# Computed electron affinity and ionisation energy, films that contain gallium

We calculate the electron affinity and ionisation energy of 14 films that contain gallium with MS2, using GPAW, and collect the results in the table below. A relaxation with PBE provides the crystal structures for these calculations.

\begin{tabular}{lrrrr}
\hline
crystal & crystal structure & film & electron affinity (eV) & ionisation energy (eV) \\
\hline
GaBSb2(11-20) & R3m & 6.1 Å & 4.099 & 4.2 \\
GaAs(110) & zinc blende & 10.2 Å & 4.170 & 5.1 \\
GaInSbAs(11-20) & P3m1 & 6.6 Å & 4.371 & 5.2 \\
GaAlAs2(11-20) & R3m & 6.1 Å & 4.899 & 5.4 \\
AlGa3As2P2(010) & Cm & 8.0 Å & 4.086 & 5.5 \\
Ga4As3P(010) & Cm & 4.0 Å & 3.652 & 5.5 \\
Al2GaAs2P(010) & Cm & 10.0 Å & 4.440 & 5.6 \\
AlGaInP3(010) & Cm & 6.0 Å & 4.842 & 5.7 \\
GaP(11-20) & wurtzite & 9.7 Å & 3.850 & 5.7 \\
GaN(10-10) & wurtzite & 11.2 Å & 4.194 & 5.8 \\
AlGa2P3(010) & Imm2 & 17.5 Å & 4.379 & 5.8 \\
Al2GaP3(11-20) & P3m1 & 5.8 Å & 5.078 & 5.8 \\
GaAlP2(11-20) & P3m1 & 7.8 Å & 3.845 & 6.0 \\
LiGaSe2(11-20) & R3m & 6.1 Å & 4.249 & 6.1 \\
\hline
\end{tabular}

Sorting by electron affinity does not bring the ionisation energy values into any clear order. GaBSb2(11-20) and AlGa3As2P2(010) have nearly the same electron affinity (4.099 eV and 4.086 eV), but clearly different ionisation energies (4.2 eV and 5.5 eV).